# Volume per atom, density of states near the Fermi level and formation energy for crystals that contain boron

For 7 crystals that contain boron, the volume per atom, density of states near the Fermi level and formation energy were calculated in SIESTA at the RPBE level and are listed in the table.

```
crystal,volume per atom (Å³),DOS within 0.2 eV of the Fermi level (states/eV per atom),formation energy (eV/atom)
Ru2BSb (P2_1),16.16,0.824,0.22
Os2BSb (P2_1),16.90,0.748,0.43
Fe2BSb (P2_1),14.63,0.562,0.25
ReB2 (Pmmn),9.31,0.294,-0.38
In3B5C (Amm2),13.45,0.239,0.45
OsB2 (Pmmn),9.34,0.208,-0.23
Mg3B5C (Amm2),9.49,0.152,-0.10
```

- The formation energy is highest for In3B5C and lowest for ReB2, with values of 0.45 eV/atom and -0.38 eV/atom.
- The formation energy mostly follows the volume per atom. A crystal whose volume per atom is larger usually also has a higher formation energy.
- An exception appears with Ru2BSb, whose volume per atom of 16.16 Å³ exceeds that of In3B5C (13.45 Å³). Its formation energy, 0.22 eV/atom, is nevertheless lower than that of In3B5C, 0.45 eV/atom.
- The mean formation energy is 0.30 eV/atom for the 3 crystals that contain antimony and -0.07 eV/atom for all others.